Computed effective hole mass and formation energy across crystals of space group Cm

The table below lists effective hole mass and formation energy for 15 crystals of space group Cm, all calculated with AM05 in SIESTA 5.4.2.

| crystal | hole mass (mₑ) | formation energy (eV/atom) |
|---|---|---|
| MgCd4HgS6 | 0.4 | -0.682 |
| AlGa2N3 | 0.5 | -0.934 |
| Mg2SiGeO6 | 2.9 | -2.394 |
| Ga8SbAsP6 | 0.2 | -0.330 |
| Ga5AsP4 | 0.2 | -0.387 |
| Na4SiGeO6 | 3.8 | -2.047 |
| Ti2Tl2AsPSe10 | 1.0 | -0.544 |
| Al6GaAs6P | 0.2 | -0.424 |
| Al2In3BP6 | 0.3 | -0.181 |
| MgCd2HgSe4 | 0.2 | -0.671 |
| MgSnS3 | 0.8 | -0.644 |
| AlGa2P3 | 0.3 | -0.434 |
| MgCd4HgSe4S2 | 0.3 | -0.638 |
| ScAlGaIn3N6 | 0.4 | -0.629 |
| HfSi2GeO8 | 4.3 | -2.440 |

There is a tendency for formation energy and effective hole mass to move in opposite directions: where the formation energy is higher, the effective hole mass is usually smaller. Ti2Tl2AsPSe10 goes against this: its formation energy is higher than that of MgCd2HgSe4 (-0.544 eV/atom against -0.671 eV/atom), yet its effective hole mass is larger, 1.0 mₑ against 0.2 mₑ. Splitting the table, the 3 crystals that contain germanium average 3.7 mₑ in effective hole mass, and the others 0.4 mₑ.